For 16 crystals that contain iron, the minimum optical phonon frequency, density, maximum zone-centre phonon frequency without LO shift and volume per atom were computed at the PET-OMat-S level with UPET. The table gives the results.

\begin{tabular}{lrrrr}
\hline
crystal & min. optical phonon at Γ (cm⁻¹) & density (g/cm³) & max. phonon at Γ, no LO shift (cm⁻¹) & volume per atom (Å³) \\
\hline
Mn2FeNi4Pt (Pmm2) & 115 & 10.3 & 280.12 & 12.0 \\
MnFe2Ni5Pd4 (Pmmm) & 86 & 9.6 & 251.30 & 12.8 \\
LiZr2FeO6 (Amm2) & -205 & 4.0 & 805.98 & 14.3 \\
FeCoPd2 (P2/m) & 39 & 10.0 & 255.33 & 13.6 \\
FePdB (Ima2) & -189 & 9.0 & 405.66 & 10.7 \\
Fe3Pd (P-3m1) & 26 & 9.5 & 271.26 & 12.0 \\
MnFe2Co7Pt2 (Pmm2) & 81 & 11.2 & 278.14 & 12.0 \\
Fe3CoAg4Pt4 (Pmm2) & 51 & 13.1 & 223.59 & 15.2 \\
Fe5Cu4Pt (P4/mmm) & 53 & 9.8 & 259.05 & 12.3 \\
Mn2Fe3 (Immm) & 110 & 8.2 & 259.69 & 11.2 \\
Mn6FeCu (Pm-3) & 141 & 8.4 & 289.70 & 11.2 \\
Ga2FePt4Re (R-3m) & 16 & 15.8 & 242.59 & 15.2 \\
TiFePd (Imma) & -37 & 7.8 & 357.52 & 14.8 \\
Fe2Ni2PdIr3 (Pmm2) & 98 & 14.5 & 244.04 & 13.1 \\
Fe2NiAg (P3m1) & -78 & 8.8 & 276.86 & 13.1 \\
Al2FeRuO6 (R3) & 166 & 5.2 & 649.47 & 9.9 \\
\hline
\end{tabular}

The table shows a tendency for the density to drop as the maximum zone-centre phonon frequency without LO shift rises. Compare Mn2FeNi4Pt and Mn2Fe3: the maximum zone-centre phonon frequency without LO shift is 280.12 cm⁻¹ for Mn2FeNi4Pt and 259.69 cm⁻¹ for Mn2Fe3, while the density is 10.3 g/cm³ and 8.2 g/cm³. Against the tendency, the density of Mn2FeNi4Pt is higher. Imaginary phonon frequencies appear in the table with a minus sign. A structure that has one is not stable in the form computed here.